**Densities of states near the Fermi level across crystals that contain silicon**

Below are densities of states near the Fermi level of 7 crystals that contain silicon, calculated with WC using ABINIT. Relaxation was done separately, with r2SCAN. Only the mean atomic mass is not a calculated value. It follows from the formula.

```
crystal     structure  DOS within 0.2 eV of the Fermi level (states/eV per atom)  mean atomic mass (u)
WSiC2             R3m                                                      0.402                  59.0
TiSi             Pnma                                                      0.309                  38.0
Si3Ge2SnC2         Cm                                                      0.244                  46.5
Si2GeC           P3m1                                                      0.222                  35.2
LuAgSi          P-62m                                                      0.152                 103.6
Si7C             Amm2                                                      0.089                  26.1
Si7GeSn2          R3m                                                      0.086                  50.7
```

There is no clear relation between the density of states near the Fermi level and the mean atomic mass in this table.